VASP 6.6.1 was used with r2SCAN+D3(BJ) to calculate the band gap, density and effective hole mass of the 8 crystals of space group P-4m2 tabulated below.

```
crystal,band gap (eV),density (g/cm³),hole mass (mₑ)
MgCu2F12,0.5,3.317,1.946
CdCl2,3.4,3.658,1.032
AlInP2,1.9,3.741,0.286
Al2SbP,0.9,3.526,0.262
Cd2TeS,1.0,5.387,0.249
Al3GaSb2P2,1.0,3.917,0.245
Al2SbAs,1.1,4.046,0.229
ZnHgSe2,0.4,6.888,0.105
```

- Across the set, effective hole mass ranges from 0.105 mₑ for ZnHgSe2 to 1.946 mₑ for MgCu2F12.
- Crystals with a higher density generally have a smaller effective hole mass, although the pattern is not without exceptions.
- The trend does not hold for CdCl2 and Al2SbP. Although CdCl2 has the higher density of the two (3.658 g/cm³ versus 3.526 g/cm³), its effective hole mass of 1.032 mₑ is larger than that of Al2SbP (0.262 mₑ).
- Splitting the table, the 4 crystals that contain aluminium average 0.256 mₑ in effective hole mass, and the remainder 0.833 mₑ.